## Calculated Fermi velocity and density of states near the Fermi level for crystals of two elements

Below are 18 crystals of two elements. We calculated their Fermi velocity and density of states near the Fermi level with WC, using GPAW 26.7.0. Before these calculations, the structures were relaxed with a different method, PBEsol. The mean atomic mass is not a calculated result. It follows from the formula.

```
crystal             mean atomic mass (u)  mean Fermi velocity (×10⁵ m/s)  DOS within 0.2 eV of the Fermi level (states/eV per atom)
Si3C (R3m)                         24.07                            8.08                                                        0.2
ScAl (CsCl type)                   35.97                            4.41                                                        0.4
Al2Ni (P-3m1)                      37.55                            6.30                                                        0.4
CoSi2 (fluorite)                   38.37                            7.60                                                        0.3
VP (NiAs type)                     40.96                            2.45                                                        0.6
ScCu (CsCl type)                   54.25                            4.81                                                        0.7
MnNi (CsCl type)                   56.82                            3.20                                                        0.8
MnCo (CsCl type)                   56.94                            3.32                                                        0.9
CoNi (R-3m)                        58.81                            3.47                                                        1.1
TiZn3 (Fm-3m)                      61.00                            3.56                                                        0.5
TiGa2 (P6/mmm)                     62.44                            2.62                                                        0.9
CoRh (CsCl type)                   80.92                            2.91                                                        1.6
ZrAs (wurtzite)                    83.07                            1.66                                                        1.7
TaCo3 (Cu3Au type)                 89.44                            2.59                                                        0.9
SnSe (CsCl type)                   98.84                            7.62                                                        0.5
WN (NiAs type)                     98.92                            8.21                                                        0.4
IrSi (wurtzite)                   110.15                            5.89                                                        0.5
PdPt3 (Cu3Au type)                172.91                            3.23                                                        1.7
```

As a rule, a higher Fermi velocity comes with a lower density of states near the Fermi level. There may be exceptions. The trend is not strict. For CoNi the Fermi velocity is 3.47 ×10⁵ m/s, for VP it is 2.45 ×10⁵ m/s. So CoNi has the higher Fermi velocity. But the density of states near the Fermi level of CoNi (1.1 states/eV per atom) is higher than that of VP (0.6 states/eV per atom).

PdPt3 and TaCo3 are also an exception. PdPt3 has the higher Fermi velocity (3.23 ×10⁵ m/s against 2.59 ×10⁵ m/s). But its density of states near the Fermi level is higher: 1.7 states/eV per atom against 0.9 states/eV per atom. MnNi and PdPt3 have almost the same Fermi velocity, 3.20 ×10⁵ m/s and 3.23 ×10⁵ m/s. Their density of states near the Fermi level differs clearly: 0.8 states/eV per atom for MnNi, 1.7 states/eV per atom for PdPt3.